Collected here are the formation energy, elastic constant C33 and bulk modulus of 7 crystals of two elements. None of the values is taken from experiment, since each was obtained in an RPBE calculation with SIESTA 5.4.2.

| crystal | formation energy (eV/atom) | C33 (GPa) | bulk modulus (GPa) |
|---|---|---|---|
| MgPb3 (P-6m2) | -0.01 | 45.6 | 32.3 |
| MgCd3 (P-6m2) | -0.03 | 65.1 | 37.8 |
| AlSb (wurtzite) | -0.21 | 104.0 | 47.7 |
| CoAg (WC type) | 0.46 | 172.7 | 111.5 |
| ZrO2 (P4_2/mnm) | -3.41 | 412.1 | 187.5 |
| Al2O3 (R-3c) | -2.82 | 452.8 | 221.9 |
| RhW (P4/mmm) | -0.15 | 478.9 | 286.9 |

Within the table, RhW has the highest elastic constant C33, at 478.9 GPa, while MgPb3 has the lowest, at 45.6 GPa. Sorting the crystals by bulk modulus gives exactly the same order as sorting them by elastic constant C33, with no exception.